Computed surface energy, density of states near the Fermi level and work function for films that contain molybdenum

The table lists the surface energy, density of states near the Fermi level and work function of 12 films that contain molybdenum, calculated with PBEsol in the unnamed code.

\begin{tabular}{lrrrrr}
\hline
crystal & crystal structure & film & surface energy (J/m²) & DOS within 0.2 eV of the Fermi level (states/eV per atom) & work function (eV) \\
\hline
Al3Ru4Mo(100) & I4/mmm & 4.2 Å & 2.65 & 1.30 & 4.854 \\
WMo8(101) & I4/mmm & 8.9 Å & 3.58 & 0.92 & 3.976 \\
WMo2(010) & C2/m & 8.9 Å & 3.30 & 0.87 & 4.818 \\
NbAlMo(11-20) & P3m1 & 11.3 Å & 2.36 & 0.75 & 4.494 \\
AgMo(010) & P2\_1/m & 12.3 Å & 2.09 & 0.72 & 4.605 \\
WMo3C4(100) & Imm2 & 4.3 Å & 3.89 & 0.69 & 4.370 \\
WMoSi3Ge(010) & Amm2 & 6.8 Å & 2.33 & 0.66 & 4.351 \\
Ta2Mo2AsP3(010) & Cm & 8.3 Å & 2.65 & 0.60 & 4.699 \\
Mo3P2C(10-10) & R32 & 9.4 Å & 2.53 & 0.53 & 4.439 \\
Mo6C5(110) & C2/m & 8.8 Å & 2.13 & 0.46 & 4.135 \\
Ti3MoSi2C6(100) & C2 & 14.5 Å & 1.58 & 0.34 & 3.944 \\
ReMoTe2S2(110) & Imm2 & 15.1 Å & 0.58 & 0.31 & 4.737 \\
\hline
\end{tabular}

The surface energy was highest for WMo3C4(100), with 3.89 J/m², and lowest for ReMoTe2S2(110), with 0.58 J/m². Crystals with a higher surface energy mostly had a higher density of states near the Fermi level as well. Against this, Mo3P2C(10-10) had a higher surface energy than AgMo(010) (2.53 J/m² and 2.09 J/m²), while its density of states near the Fermi level was lower (0.53 states/eV per atom and 0.72 states/eV per atom). The 4 crystals that contain tungsten had a mean surface energy of 3.27 J/m². The others had a mean of 2.07 J/m².